### Calculated mean nearest-neighbour distance and minimum optical phonon frequency of crystals of space group P-3m1

The mean nearest-neighbour distance and minimum optical phonon frequency of 11 crystals of space group P-3m1 were computed at the PBEsol level with SIESTA 5.4.2. The table below gives the results.

<table>
<tr><th>crystal</th><th>mean nearest-neighbour distance (Å)</th><th>min. optical phonon at Γ (cm⁻¹)</th></tr>
<tr><td>BaPb2As2</td><td>3.01</td><td>51</td></tr>
<tr><td>Sr2MgS3</td><td>2.83</td><td>93</td></tr>
<tr><td>BaMg2P2</td><td>2.76</td><td>109</td></tr>
<tr><td>Cd2SnS3</td><td>2.74</td><td>73</td></tr>
<tr><td>CuAg3Sn4</td><td>2.72</td><td>55</td></tr>
<tr><td>Cs3As2Cl9</td><td>2.69</td><td>50</td></tr>
<tr><td>Au3Pd4Sn2</td><td>2.67</td><td>46</td></tr>
<tr><td>SrAl2Si2</td><td>2.65</td><td>109</td></tr>
<tr><td>NiPdSn2</td><td>2.62</td><td>136</td></tr>
<tr><td>Cu5AuSn6</td><td>2.61</td><td>49</td></tr>
<tr><td>Y2O3</td><td>2.26</td><td>139</td></tr>
</table>

In this set, the mean nearest-neighbour distance did not follow the minimum optical phonon frequency in any clear way. BaPb2As2 had the largest mean nearest-neighbour distance, at 3.01 Å, and Y2O3 the smallest, at 2.26 Å.